Crystals of space group C2: volume per atom and bulk modulus

Using PBE as implemented in VASP, the volume per atom and bulk modulus were computed for 6 crystals of space group C2. The table summarizes these values.

| crystal | volume per atom (Å³) | bulk modulus (GPa) |
|---|---|---|
| ZnHg2Se3 | 27.25 | 14.99 |
| In4SeS5 | 23.54 | 63.89 |
| Si2GeO6 | 13.65 | 35.58 |
| In2SeS2 | 24.19 | 66.72 |
| HfSnTe2Se2 | 38.40 | 8.00 |
| Si2TeS3 | 26.50 | 21.48 |

In this set, HfSnTe2Se2 stands at the top in volume per atom, with 38.40 Å³, and Si2GeO6 at the bottom, with 13.65 Å³. As a rule, though not without exceptions, the crystals whose volume per atom is larger are those whose bulk modulus is lower. Not every pair follows this rule. With 24.19 Å³ against 13.65 Å³, In2SeS2 has a larger volume per atom than Si2GeO6, but its bulk modulus is higher: 66.72 GPa compared with 35.58 GPa.

With PBE, calculated volumes are usually a little larger than measured ones. The densities are correspondingly slightly too low.